Lattice parameter a and maximum zone-centre phonon frequency without LO shift for a set of crystals of space group F-43m that contain fluorine

For 6 crystals of space group F-43m that contain fluorine, the table gives the lattice parameter a and maximum zone-centre phonon frequency without LO shift as calculated with PBE in GPAW.

| crystal | a (Å) | max. phonon at Γ, no LO shift (cm⁻¹) |
|---|---|---|
| CsRbVF6 | 9.00 | 560.12 |
| CsRbSiF6 | 8.88 | 691.22 |
| KNaGeF6 | 8.29 | 601.76 |
| BaBIF4 | 8.22 | 988.62 |
| SrBIF4 | 8.01 | 987.21 |
| PbBIF4 | 7.94 | 988.17 |

Highest value of lattice parameter a: CsRbVF6, 9.00 Å. Lowest value: PbBIF4, 7.94 Å. Crystals with a higher maximum zone-centre phonon frequency without LO shift mostly have a smaller lattice parameter a. An exception: CsRbSiF6, with a higher maximum zone-centre phonon frequency without LO shift than KNaGeF6 (691.22 cm⁻¹ against 601.76 cm⁻¹), has a lattice parameter a of 8.88 Å, which is larger than the 8.29 Å of KNaGeF6. For the 3 crystals that contain boron, the lattice parameter a averages 8.06 Å, compared with 8.72 Å for all others.